### Values of work function and density of states near the Fermi level for films that contain niobium

Calculations with r2SCAN+rVV10, performed in VASP, provide the work function and density of states near the Fermi level of the 12 films that contain niobium shown below. The calculations start from structures previously relaxed with PBE.

```
crystal         crystal structure                     film  work function (eV)  DOS within 0.2 eV of the Fermi level (states/eV per atom)
NbMoAs4(100)                 C2/m                    8.4 Å               4.917                                                      0.640
NbWMo(010)                      –   9 Å, Mo at the surface               4.678                                                      0.794
Nb3B2(100)                 P4/mbm                    6.2 Å               3.947                                                      0.776
NbW2Mo2(100)                    –  13 Å, Nb at the surface               3.727                                                      0.706
Ti2Nb5(001)                     –  12 Å, Ti at the surface               3.412                                                      1.230
TiTaNbC3(110)                I4mm                    8.9 Å               3.771                                                      0.244
Ta2NbSi6(001)                C222                    6.6 Å               4.274                                                      0.797
Nb2CN(100)                   C2/m                   20.0 Å               3.486                                                      0.359
NbGe2(0001)                P6_222                   11.4 Å               4.361                                                      0.726
TiNbC2(10-10)                R-3m                    4.5 Å               4.275                                                      0.635
Ta2NbSiC2(110)               I4mm                    6.6 Å               4.450                                                      0.473
TaNb2N3(10-10)              P-62m                    4.5 Å               4.247                                                      0.661
```

Within this set, the density of states near the Fermi level does not follow the work function in any recognizable way. For the 3 crystals that contain molybdenum, the mean work function comes to 4.441 eV, whereas the other crystals average 4.025 eV.

In terms of work function, NbW2Mo2(100) (3.727 eV) and TiTaNbC3(110) (3.771 eV) are almost indistinguishable. Their density of states near the Fermi level, however, is 0.706 states/eV per atom and 0.244 states/eV per atom respectively. The largest work function belongs to NbMoAs4(100) (4.917 eV), the smallest to Ti2Nb5(001) (3.412 eV).